**Results for arsenic vacancies: defect formation energy and outward shift of the neighbours**

Listed below are 13 arsenic vacancies together with their defect formation energy and outward shift of the neighbours, as calculated with PBEsol using GPAW.

```
crystal       crystal structure                                                defect  defect formation energy (eV)  mean outward shift of neighbours (Å)
Sr3AsBr3                  Pm-3m                          As vacancy, cell of 27 atoms                           4.0                                   0.1
Ga3AlAs4                   P3m1            As vacancy (site 4 of 4), cell of 31 atoms                           3.0                                  -0.2
Al5InAs5P                    Cm            As vacancy (site 1 of 5), cell of 35 atoms                           3.4                                  -0.3
Ga3BAs4                    P3m1            As vacancy (site 3 of 4), cell of 31 atoms                           2.6                                   0.3
AlGaInAs3                  Imm2  As vacancy (next to 2 Al and 2 Ga), cell of 29 atoms                           3.6                                  -0.2
Al2GaAs3                   Imm2  As vacancy (next to 2 Al and 2 Ga), cell of 29 atoms                           3.7                                  -0.3
Ga6SbAs5                     Cm            As vacancy (site 1 of 5), cell of 23 atoms                           2.6                                  -0.2
GaInAs2                    P3m1  As vacancy (next to 1 Ga and 3 In), cell of 35 atoms                           1.7                                  -0.2
Ga5InAs6                   Pmm2            As vacancy (site 3 of 4), cell of 23 atoms                           2.6                                  -0.2
Al5InAs6                     Cm            As vacancy (site 6 of 6), cell of 23 atoms                           3.5                                  -0.1
NaMnAs                   P4/nmm                          As vacancy, cell of 23 atoms                           3.4                                  -0.1
Cu6Hg3As4S12                 R3            As vacancy (site 2 of 2), cell of 24 atoms                           1.6                                  -0.1
GaAlAs2                      Cm            As vacancy (site 2 of 6), cell of 35 atoms                           3.5                                  -0.3
```

No clear trend connects the defect formation energy with the outward shift of the neighbours among these crystals. Among these crystals, the As vacancy in Sr3AsBr3 has the highest defect formation energy, at 4.0 eV, and the As vacancy in Cu6Hg3As4S12 the lowest, at 1.6 eV. Of the crystals in the table, 6 contain aluminium. Their mean defect formation energy is 3.5 eV, against 2.6 eV for the others. All defects are treated as neutral, with energies given for atoms exchanged with the pure elements.